Here are density of states near the Fermi level and mean nearest-neighbour distance for 9 crystals that contain germanium. The calculations used WC and were carried out in GPAW 26.7.0. Unlike the other columns, the mean atomic mass needs no calculation. It is fixed by the formula.

<table>
<tr><th>crystal</th><th>structure</th><th>mean atomic mass (u)</th><th>DOS within 0.2 eV of the Fermi level (states/eV per atom)</th><th>mean nearest-neighbour distance (Å)</th></tr>
<tr><td>Ge3Pb</td><td>P-4m2</td><td>106.3</td><td>0.12</td><td>2.558</td></tr>
<tr><td>GeC</td><td>Cm</td><td>42.3</td><td>0.16</td><td>1.853</td></tr>
<tr><td>LaAlGe</td><td>P-6m2</td><td>79.5</td><td>0.19</td><td>2.749</td></tr>
<tr><td>TaWSi2Ge2</td><td>Cmmm</td><td>94.4</td><td>0.25</td><td>2.671</td></tr>
<tr><td>Ni3Pd3Si2Ge</td><td>P-6</td><td>69.3</td><td>0.25</td><td>2.373</td></tr>
<tr><td>NbMoGe4</td><td>P4/mmm</td><td>79.9</td><td>0.32</td><td>2.710</td></tr>
<tr><td>LaCrGe3</td><td>P6_3/mmc</td><td>81.8</td><td>0.35</td><td>2.597</td></tr>
<tr><td>VMoSi3Ge</td><td>Amm2</td><td>50.6</td><td>0.36</td><td>2.594</td></tr>
<tr><td>TaGe</td><td>zinc blende</td><td>126.8</td><td>0.83</td><td>2.509</td></tr>
</table>

The density of states near the Fermi level ranges from 0.12 states/eV per atom for Ge3Pb to 0.83 states/eV per atom for TaGe. The density of states near the Fermi level does not follow the mean atomic mass in any clear way here.